This table gives calculated values of the Young's modulus, longitudinal speed of sound and density for 8 crystals that contain oxygen, obtained with MACE-MPA-0 in MACE.

```
crystal,Young's modulus (GPa),longitudinal speed of sound (km/s),density (g/cm³)
AlInP6O18 (P1),106.96,6.248,3.01
CsRb5Br2O2 (I4/mmm),27.58,3.083,3.54
Ga4CO4 (Cmc2_1),103.04,5.299,4.66
Sc2GaInO6 (P-6m2),167.02,7.047,4.96
Y2ScAg3O6 (C2/m),84.82,5.056,5.50
NbO2 (rutile),197.18,7.604,5.65
KLaRu2O6 (Amm2),161.94,6.007,6.24
Ba3Zr2SnO9 (P4/mmm),208.82,6.362,6.25
```

The density ranges from 3.01 g/cm³ for AlInP6O18 to 6.25 g/cm³ for Ba3Zr2SnO9. In most of the table, where the density is higher, the Young's modulus is higher as well. Y2ScAg3O6 and AlInP6O18 run against this tendency. Although the density of Y2ScAg3O6 is higher, 5.50 g/cm³ as against 3.01 g/cm³, its Young's modulus (84.82 GPa) is lower than that of AlInP6O18 (106.96 GPa).